**A table of volume per atom and elastic constant C44 for crystals that contain aluminium**

Here we have 9 crystals that contain aluminium, and for each one the volume per atom and elastic constant C44 were calculated with PET-OMat-S, using UPET.

| crystal | volume per atom (Å³) | C44 (GPa) |
|---|---|---|
| AlIn6Sb5As2 (R3m) | 33.6 | 17 |
| AlInAs2 (P4/mmm) | 21.3 | 19 |
| BaSrAl7Ge (P4mm) | 22.9 | 22 |
| Al2Cu5Ag (R-3m) | 13.2 | 31 |
| AlMoN2 (P3m1) | 11.3 | 78 |
| AlCuPt2 (I4/mmm) | 14.1 | 86 |
| Al4Ni2AgRh (P4/mmm) | 13.5 | 86 |
| Al2CoNi5 (I4/mmm) | 11.3 | 120 |
| AlCoNiIr (F-43m) | 12.5 | 136 |

Of the crystals here, 3 contain nickel. Their mean volume per atom is 12.4 Å³, against 19.4 Å³ for the others. On the whole, the larger the volume per atom, the lower the elastic constant C44, as a rule rather than without fail. An exception is AlCuPt2: its volume per atom is larger than that of Al2Cu5Ag (14.1 Å³ against 13.2 Å³), yet its elastic constant C44 is higher (86 GPa against 31 GPa). Some of these crystals exist only on paper, and calculations of this kind don't show whether all of them can be made.